Below are 6 crystals of space group Imm2 with their minimum direct gap, minimum optical phonon frequency, maximum zone-centre phonon frequency without LO shift and density, all computed with rev-vdW-DF2 using CP2K 2026.2.

```
crystal   minimum direct gap (eV)  min. optical phonon at Γ (cm⁻¹)  max. phonon at Γ, no LO shift (cm⁻¹)  density (g/cm³)
W3MoTe8                     0.896                            18.85                                 270.1             8.70
WMo3Te8                     0.906                            21.72                                 278.0             7.79
B3As2P                      1.921                           181.56                                 761.6             4.47
Al3SbAs2                    1.202                            74.31                                 344.6             3.81
B3AsP2                      1.900                           220.59                                 791.0             3.77
Al3SbAsP                    1.173                            72.95                                 397.4             3.47
```

The minimum direct gap ranges from 0.896 eV for W3MoTe8 to 1.921 eV for B3As2P. On the whole, the minimum optical phonon frequency is higher for crystals whose minimum direct gap is larger. An exception: B3As2P has a larger minimum direct gap than B3AsP2 (1.921 eV against 1.900 eV), yet its minimum optical phonon frequency is lower (181.56 cm⁻¹ against 220.59 cm⁻¹). Averaged over the 3 crystals that contain phosphorus, the minimum direct gap is 1.665 eV, against 1.001 eV for the rest.